## Table of density and lattice parameter a for crystals with the diamond structure

The table lists the calculated density and lattice parameter a of 17 crystals with the diamond structure, obtained with BLYP in VASP 6.6.1.

```
crystal  density (g/cm³)  a (Å)
Tl                   6.7   7.41
Mg                   0.9   7.13
Sn                   5.0   6.81
Hf                   7.9   6.69
Zr                   4.5   6.46
Ag                   5.5   6.38
Au                  10.4   6.32
As                   4.0   6.27
Zn                   3.9   6.07
Nb                   5.6   6.04
W                   11.7   5.93
Pt                  12.6   5.90
Ti                   3.2   5.83
Mo                   6.5   5.80
Rh                   7.7   5.62
V                    4.3   5.42
C                    3.4   3.60
```

Among these crystals, Tl has the largest lattice parameter a, at 7.41 Å, and C the smallest lattice parameter a, at 3.60 Å. In this set, the lattice parameter a does not follow the density in any clear way. BLYP usually gives volumes slightly larger than measured, and so densities slightly too low.